In this round I calculated band gaps for 9 crystals that contain bromine using VASP with PBE+D3(BJ), and I list the values here. All structures were relaxed beforehand with r2SCAN, and I kept them fixed for the calculations reported here. Mean atomic masses follow from the formulas alone. They are not output of the calculations. Measured band gaps are usually larger than those calculated with PBE+D3(BJ). I should add that these calculations say nothing about whether every one of these crystals can be made. Some exist only on paper.

```
crystal            structure  mean atomic mass (u)  band gap (eV)
CdBiS2Br                C2/m                    93          1.767
Te6Br2O11               Cmcm                    58          2.641
InCdS2Br                C2/m                    74          1.436
Cs2Pb2IBr5            I4/mmm                   121          1.551
Cs2Pb2I5Br            I4/mmm                   139          1.414
CsPbBr3     cubic perovskite                   116          1.665
CdSbS2Br                C2/m                    76          1.547
CsPbI2Br              P4/mmm                   135          1.417
H4BrN                  P-43m                    16          4.193
```

H4BrN comes out with the largest band gap in the table, 4.193 eV, while the smallest band gap, 1.414 eV, belongs to Cs2Pb2I5Br. As far as I can see, the mean atomic mass tends to run against the band gap: where the band gap is larger, the mean atomic mass is usually lower. The trend fails for CsPbBr3 and InCdS2Br. CsPbBr3 leads in band gap, 1.665 eV to 1.436 eV, and yet its mean atomic mass of 116 u is higher than the 74 u of InCdS2Br. InCdS2Br and Cs2Pb2I5Br have nearly the same band gap (1.436 eV and 1.414 eV), yet their mean atomic mass differs clearly, at 74 u against 139 u.